## Calculated band gap and formation energy of crystals that contain zinc

Calculations with PBE in Quantum ESPRESSO 7.5 provided the band gap and formation energy of the 9 crystals that contain zinc in the table. Values of the mean atomic mass were obtained from the formula, not from the calculations.

| crystal | mean atomic mass (u) | band gap (eV) | formation energy (eV/atom) |
|---|---|---|---|
| ZnSnN2 (R-3m) | 53.0 | 0.47 | 0.33 |
| ZnInAg6 (P4/mmm) | 103.4 | 0.00 | −0.03 |
| Y2Zn4CoPb4 (Pmm2) | 120.6 | 0.00 | −0.14 |
| Zn4Ni5Sn (P4/mmm) | 67.4 | 0.00 | −0.17 |
| ZnHgSeS (P3m1) | 94.3 | 0.00 | −0.41 |
| Li4Zn4As3P (P-43m) | 45.4 | 0.75 | −0.53 |
| Zn5CdO6 (P-4m2) | 44.6 | 0.36 | −1.33 |
| CaZn3O4 (Amm2) | 37.5 | 1.32 | −1.72 |
| Zn2Al2GaInO8 (Pm) | 35.5 | 1.85 | −2.04 |

The formation energy tends to increase with the mean atomic mass: crystals whose mean atomic mass is higher mostly have a higher formation energy. Compared with ZnSnN2, Y2Zn4CoPb4 has a higher mean atomic mass (120.6 u against 53.0 u) and nevertheless a lower formation energy (−0.14 eV/atom against 0.33 eV/atom). The mean formation energy is −1.70 eV/atom over the 3 entries that contain oxygen and −0.16 eV/atom over all other entries. ZnSnN2 has the highest formation energy of all entries, 0.33 eV/atom, while Zn2Al2GaInO8 has the lowest formation energy, −2.04 eV/atom.